For 11 barium-doped crystals, the substitution energy and change in volume per atom were calculated with PET-OMAD-S, using UPET 0.3.1, and are collected in the table below.

| crystal | crystal structure | defect | substitution energy (eV) | change in volume (%) |
|---|---|---|---|---|
| K2NbSbO6 | Pmm2 | Ba-doped, cell of 40 atoms | −2.63 | 1.847 |
| SrAlAg2Sb | I4mm | Ba-doped, cell of 25 atoms | 0.04 | 1.240 |
| SrPb3Se2S2 | R-3m | Ba-doped, cell of 32 atoms | 0.21 | 1.130 |
| Sr2TiRuO6 | P4/mmm | Ba-doped, cell of 40 atoms | 0.26 | 0.782 |
| SrAg2Si2 | I4/mmm | Ba-doped, cell of 25 atoms | 0.32 | 1.502 |
| SrNb3O6 | R3m | Ba-doped, cell of 70 atoms | 0.39 | 0.443 |
| CsRb3 | Fm-3m | Ba-doped, cell of 32 atoms | 0.42 | −2.531 |
| Sr3Ca2O5 | C2/m | Ba-doped, cell of 30 atoms | 0.93 | 1.795 |
| La3Pd4 | R-3 | Ba-doped, cell of 28 atoms | 1.18 | 1.061 |
| SrSiO3 | cubic perovskite | Ba-doped, cell of 40 atoms | 1.42 | 1.463 |
| Y2PN | R-3m | Ba-doped, cell of 28 atoms | 3.31 | 3.502 |

With 3.502 %, the change in volume per atom of Ba-doped Y2PN is the largest in the table. The change in volume per atom of Ba-doped CsRb3, −2.531 %, is the smallest. No clear connection between the substitution energy and the change in volume per atom can be read from this table.